I ran PBEsol calculations in VASP on 19 crystals of four elements, and the table below collects their Poisson's ratio, bulk modulus, longitudinal speed of sound and transverse speed of sound.

| crystal | structure | Poisson's ratio | bulk modulus (GPa) | longitudinal speed of sound (km/s) | transverse speed of sound (km/s) |
|---|---|---|---|---|---|
| YSc2AlN4 | Cmmm | 0.23 | 204.6 | 8.91 | 5.3 |
| Al2Ga2SiO8 | C2/m | 0.27 | 182.0 | 8.38 | 4.7 |
| Sr2ZrTiO6 | Fm-3m | 0.26 | 174.6 | 7.64 | 4.4 |
| V4Co4SiGe3 | P-43m | 0.29 | 199.4 | 6.82 | 3.7 |
| Sr2HfTaO6 | P4/mmm | 0.29 | 187.1 | 6.25 | 3.4 |
| Hf4SiGe3S4 | I-42m | 0.23 | 141.8 | 5.44 | 3.2 |
| Ba2NbSnO6 | Fm-3m | 0.30 | 138.2 | 5.84 | 3.1 |
| AlGaSbAs | Pmm2 | 0.26 | 60.1 | 4.73 | 2.7 |
| SrGaSnH | P3m1 | 0.20 | 44.2 | 4.06 | 2.5 |
| AlIn2AsN2 | I-4m2 | 0.38 | 110.2 | 5.01 | 2.2 |
| Mg2CdSeS2 | Cmc2_1 | 0.37 | 55.8 | 4.74 | 2.2 |
| ZnBeCdTe3 | P3m1 | 0.30 | 48.7 | 3.72 | 2.0 |
| CaZn2CdO4 | Amm2 | 0.42 | 103.8 | 5.12 | 1.9 |
| K3La2YTe6 | C2/m | 0.26 | 27.8 | 3.23 | 1.8 |
| Mg2HfSiAs4 | I-4 | 0.39 | 59.8 | 4.18 | 1.8 |
| MgZnCd2Te4 | Cm | 0.35 | 41.5 | 3.39 | 1.6 |
| ZnCdNiSn | P3m1 | 0.37 | 77.9 | 3.66 | 1.6 |
| Li2Ag2TeSe | P4mm | 0.33 | 42.9 | 3.24 | 1.6 |
| Ga4As2BrCl | Pm | 0.34 | 27.8 | 3.12 | 1.5 |

The highest longitudinal speed of sound in the table belongs to YSc2AlN4, at 8.91 km/s, and the lowest to Ga4As2BrCl, at 3.12 km/s. Crystals with a higher bulk modulus mostly have a higher longitudinal speed of sound as well, though not in every case. ZnCdNiSn and Mg2CdSeS2 do not fit the tendency. With 77.9 GPa against 55.8 GPa, ZnCdNiSn has the higher bulk modulus, while its longitudinal speed of sound of 3.66 km/s is lower than the 4.74 km/s of Mg2CdSeS2. Likewise, V4Co4SiGe3 and Al2Ga2SiO8 do not follow the pattern. The higher bulk modulus belongs to V4Co4SiGe3 (199.4 GPa vs. 182.0 GPa for Al2Ga2SiO8), while the longitudinal speed of sound of V4Co4SiGe3, 6.82 km/s, is lower than that of Al2Ga2SiO8, 8.38 km/s. For the 4 entries that contain tellurium, the mean longitudinal speed of sound comes to 3.40 km/s. For the others it is 5.59 km/s.